For 19 crystals that contain oxygen we ran PBEsol calculations in VASP 6.6.1. The table shows the resulting density and net spin moment per atom.

```
crystal                density (g/cm³)  net moment per atom (μB)
FeSbO3 (R3m)                       6.2                     0.673
Ba2Fe2Se2OF2 (I4/mmm)              6.0                     0.876
Ti3WO8 (C222)                      5.4                     0.099
CrIrO4 (Cmmm)                      8.5                     0.000
AlNiO3 (R-3)                       5.1                     0.200
CrPtO2 (C2/m)                     10.8                     0.000
Mg3NiO4 (Pm-3m)                    4.5                     0.000
ZrRuPb2O6 (I4/m)                   9.0                     0.200
TiVMnFeO6 (R3)                     5.1                     0.800
CrSbO3 (P4mm)                      6.4                     0.592
VRuBi2O6 (P4/mmm)                  9.4                     0.057
VO2 (Pbcn)                         4.8                     0.333
V2MoSnO8 (Immm)                    5.7                     0.333
V3MoO8 (P2/m)                      5.2                     0.325
TaVO4 (P-42_1m)                    7.5                     0.333
InFe3O6 (R3)                       6.0                     0.500
CrPO4 (Cmcm)                       4.0                     0.500
V2O3 (Ia-3)                        5.0                     0.799
SrEu2IrO6 (Fm-3m)                  7.7                     1.398
```

AlNiO3 and V2O3 have nearly the same density (5.1 g/cm³ and 5.0 g/cm³), but their net spin moment per atom differs clearly: 0.200 μB against 0.799 μB. Sorting by density does not bring any clear order into net spin moment per atom for this set. Averaged over the 4 crystals that contain iron, the net spin moment per atom is 0.712 μB, compared with 0.345 μB for the rest.